**Density and mean nearest-neighbour distance of crystals that contain selenium**

This screening covered 16 crystals that contain selenium. Their density and mean nearest-neighbour distance were computed with PET-OMAD-S in UPET 0.3.1 and are collected in the table. Mean atomic masses were not computed in this study but derived from the formulas.

| crystal | structure | mean atomic mass (u) | density (g/cm³) | mean nearest-neighbour distance (Å) |
|---|---|---|---|---|
| PtTeSe | P3m1 | 133.9 | 10.118 | 2.60 |
| Hg4Te2SeS | R3m | 146.1 | 7.888 | 2.67 |
| ZnPbSe2 | I4/mcm | 107.6 | 7.857 | 2.66 |
| Cu2TeSe | P-6m2 | 83.4 | 7.634 | 2.59 |
| BeHg2SeS2 | I-4m2 | 92.2 | 6.968 | 2.37 |
| TiHg2Se4 | I-4 | 109.3 | 6.830 | 2.47 |
| AgAsSe2 | R3m | 85.2 | 6.759 | 2.73 |
| Sn4PbSe5 | I4/mmm | 107.7 | 6.692 | 2.96 |
| Cd5Te3Se2 | R3m | 110.3 | 5.769 | 2.70 |
| AlGaIn6Se8 | P-42m | 88.6 | 5.764 | 2.66 |
| Ge2SnSe2S | P3m1 | 75.7 | 5.574 | 2.69 |
| Mg2HgPbSe4 | P3m1 | 96.5 | 5.420 | 2.63 |
| CdSe | P4_2/mnm | 95.7 | 5.361 | 2.61 |
| Cd4SeS3 | P3m1 | 78.1 | 5.075 | 2.54 |
| GeSnSeS3 | C2/m | 61.1 | 4.696 | 2.48 |
| K4TiSe4 | P-43m | 57.8 | 3.008 | 2.78 |

Across the table, the density does not follow the mean nearest-neighbour distance in any obvious way. Although the mean nearest-neighbour distance of PtTeSe (2.60 Å) is close to that of CdSe (2.61 Å), their density differs clearly, at 10.118 g/cm³ and 5.361 g/cm³. Of all the crystals in the table, Sn4PbSe5 has the largest mean nearest-neighbour distance (2.96 Å) and BeHg2SeS2 has the smallest mean nearest-neighbour distance (2.37 Å).

It should be kept in mind that such calculations cannot tell us whether every one of these crystals can actually be made. Some are known only on paper.